## Crystals of the NiAs type: mean nearest-neighbour distance, lattice parameter c, density of states near the Fermi level and Fermi velocity

This page collects mean nearest-neighbour distance, lattice parameter c, density of states near the Fermi level and Fermi velocity for 13 crystals of the NiAs type. All values come from SCAN calculations in VASP.

| crystal | mean nearest-neighbour distance (Å) | c (Å) | DOS within 0.2 eV of the Fermi level (states/eV per atom) | mean Fermi velocity (×10⁵ m/s) |
|---|---|---|---|---|
| CuSn | 2.589 | 4.99 | 0.3 | 11.774 |
| SbS | 2.888 | 7.97 | 0.4 | 9.006 |
| PdSn | 2.731 | 5.52 | 0.4 | 8.481 |
| InBi | 3.133 | 7.70 | 0.6 | 8.363 |
| PtSb | 2.735 | 5.42 | 0.4 | 8.070 |
| RhSn | 2.671 | 5.70 | 0.4 | 8.008 |
| NiSn | 2.551 | 5.02 | 0.5 | 7.321 |
| NiAs | 2.409 | 4.96 | 0.5 | 6.595 |
| TaS | 2.505 | 6.71 | 0.6 | 6.285 |
| NbS | 2.532 | 6.67 | 0.7 | 5.348 |
| MoN | 2.169 | 5.53 | 0.8 | 3.469 |
| CuPt | 2.418 | 4.70 | 1.2 | 2.912 |
| NbAs | 2.640 | 7.01 | 0.4 | 2.700 |

The table shows a tendency for mean nearest-neighbour distance and Fermi velocity to rise together. Compare NbAs with NiAs: NbAs has the larger mean nearest-neighbour distance, 2.640 Å against 2.409 Å, while its Fermi velocity of 2.700 ×10⁵ m/s is lower than the 6.595 ×10⁵ m/s of NiAs.